Germanium-doped crystals that contain tellurium and their computed change in volume per atom, substitution energy and distance to the site's neighbours

The table below lists change in volume per atom, substitution energy and distance to the site's neighbours for 10 germanium-doped crystals that contain tellurium, all calculated with r2SCAN+rVV10 in the unnamed code.

| crystal | crystal structure | defect | change in volume (%) | substitution energy (eV) | mean distance to neighbours (Å) |
|---|---|---|---|---|---|
| LaBiTeO2 | I4mm | Ge-doped, cell of 25 atoms | 1.91 | 1.158 | 2.453 |
| ZnTe | wurtzite | Ge-doped, cell of 36 atoms | 1.66 | 2.022 | 2.849 |
| As2Te3 | C2/m | Ge-doped, cell of 30 atoms | -0.47 | 0.149 | 2.877 |
| In3AgP2Te2 | P-4m2 | Ge-doped, cell of 32 atoms | -0.56 | 1.492 | 2.577 |
| Al4TeSeS2 | P3m1 | Ge-doped, cell of 32 atoms | -1.14 | 1.314 | 2.598 |
| Bi3SbTe5Se | Cm | Ge-doped, cell of 40 atoms | -1.27 | 0.542 | 3.003 |
| Sb2TeSe2 | R3m | Ge-doped, cell of 35 atoms | -1.45 | 0.506 | 2.849 |
| Bi4Sb2Te9 | C2/m | Ge-doped, cell of 30 atoms | -1.71 | 0.531 | 3.040 |
| Bi3SbTe6 | R3m | Ge-doped, cell of 40 atoms | -1.73 | 0.829 | 3.054 |
| Bi4Sb2Te8S | C2/m | Ge-doped, cell of 30 atoms | -1.89 | 0.898 | 3.038 |

Of all entries, Ge-doped Bi3SbTe6 has the largest distance to the site's neighbours, at 3.054 Å, and Ge-doped LaBiTeO2 the smallest, at 2.453 Å. There is a clear tendency in the table for a larger distance to the site's neighbours to come with a smaller change in volume per atom. The tendency does not hold for Ge-doped ZnTe and Ge-doped In3AgP2Te2. The distance to the site's neighbours is 2.849 Å for Ge-doped ZnTe and 2.577 Å for Ge-doped In3AgP2Te2, while the change in volume per atom is 1.66 % and -0.56 % respectively, so the change in volume per atom of Ge-doped ZnTe is larger. A further counterexample: Ge-doped As2Te3 has a larger distance to the site's neighbours than Ge-doped Al4TeSeS2, 2.877 Å compared with 2.598 Å, and still its change in volume per atom (-0.47 %) is larger than that of Ge-doped Al4TeSeS2 (-1.14 %). Averaged over the 5 crystals that contain antimony, the distance to the site's neighbours is 2.997 Å, compared with 2.671 Å for the rest. The defect energies assume atoms are exchanged with the pure elements, and the defects carry no charge.